Computed elastic constant C33 and elastic constant C13 for crystals that contain aluminium

Calculations with BEEF-vdW in VASP were carried out for 10 crystals that contain aluminium. The resulting elastic constant C33 and elastic constant C13 are summarized in the table.

| crystal | C33 (GPa) | C13 (GPa) |
|---|---|---|
| Mg2Al2Te2S3 (P-3m1) | 22 | 4.8 |
| AlGaIn2Sb4 (P-4m2) | 59 | 28.8 |
| AlAgTe2 (I-42d) | 50 | 33.2 |
| AlCuTe2 (I-42d) | 67 | 37.4 |
| Mg2AlAgSe4 (I-42m) | 56 | 39.6 |
| TiAl (P4/mmm) | 170 | 86.9 |
| NbAl (P4/mmm) | 208 | 106.3 |
| Al4Co2RhRu (I4/mmm) | 333 | 113.7 |
| Al4Co2AgRu (I4/mmm) | 203 | 125.5 |
| AlGaIr2 (P4/mmm) | 235 | 203.4 |

A broad positive relation between elastic constant C33 and elastic constant C13 is seen: the crystals with a higher elastic constant C33 mostly show a higher elastic constant C13. One deviation is seen for AlGaIn2Sb4 compared with AlAgTe2: the elastic constant C33 is higher for AlGaIn2Sb4 (59 GPa) than for AlAgTe2 (50 GPa), whereas the elastic constant C13 of AlGaIn2Sb4 (28.8 GPa) is lower than that of AlAgTe2 (33.2 GPa).

For the remaining crystals the mean elastic constant C13 is 100.6 GPa, whereas for the 3 crystals that contain tellurium it is 25.1 GPa. Values of the elastic constant C13 range from 4.8 GPa for Mg2Al2Te2S3 to 203.4 GPa for AlGaIr2.